**Table of volume per atom and minimum direct gap for crystals of space group Amm2**

For 11 crystals of space group Amm2, the table gives the volume per atom and minimum direct gap as we calculate them with PBEsol, using VASP 6.6.1.

```
crystal     volume per atom (Å³)  minimum direct gap (eV)
Al4SiSnO10                 10.16                      3.7
Ga4SiSnO10                 11.02                      2.6
YGa2In3N6                  11.97                      0.4
MgZrTiO5                   12.36                      3.2
In4SiSnO10                 13.24                      1.5
CaHf2SnO6                  13.36                      3.0
BaCaSn2O6                  13.62                      1.9
BaZr3Pb2O9                 14.56                      3.4
Al2GaInP4                  21.52                      1.3
Al4SbP3                    22.47                      0.4
NaLiB2Br8                  31.54                      4.5
```

Sorting by volume per atom leaves the minimum direct gap without a clear pattern. We split the table into the 3 crystals that contain indium and the others. The mean minimum direct gap is 1.1 eV for the first group and 2.8 eV for the second. The series Al4SiSnO10 3.7 eV, Ga4SiSnO10 2.6 eV, In4SiSnO10 1.5 eV replaces one element by the next one down the group, and each step lowers the minimum direct gap.